This section records the change in volume per atom, distance to the site's neighbours and density of states near the Fermi level calculated for 6 tellurium-doped crystals that contain phosphorus. All values came from r2SCAN calculations carried out in the unnamed plane-wave code.

| crystal | crystal structure | defect | change in volume (%) | mean distance to neighbours (Å) | DOS within 0.4 eV of the Fermi level (states/eV per atom) |
|---|---|---|---|---|---|
| In3Sb2P | P3m1 | Te-doped, cell of 24 atoms | 1.471 | 2.9264 | 0.1 |
| Al5GaAs2P4 | Cm | Te-doped, cell of 36 atoms | 2.445 | 2.8024 | 0.1 |
| TaNbP2 | Cm | Te-doped, cell of 36 atoms | 1.834 | 2.6734 | 0.2 |
| Ta2WMoP4 | Amm2 | Te-doped, cell of 24 atoms | 3.036 | 2.6548 | 0.3 |
| Pd3P | Pnma | Te-doped, cell of 32 atoms | 2.934 | 2.6251 | 0.4 |
| Mg4P2Se | P4/mmm | Te-doped, cell of 28 atoms | 2.412 | 2.7821 | 0.4 |

- The largest change in volume per atom in the table was that of Te-doped Ta2WMoP4 (3.036 %), and the smallest was that of Te-doped In3Sb2P (1.471 %).
- Crystals with a larger distance to the site's neighbours tended to have a smaller change in volume per atom.
- One exception was Te-doped Al5GaAs2P4, whose distance to the site's neighbours of 2.8024 Å was larger than the 2.6734 Å of Te-doped TaNbP2, while its change in volume per atom, 2.445 %, was larger than that of Te-doped TaNbP2, 1.834 %.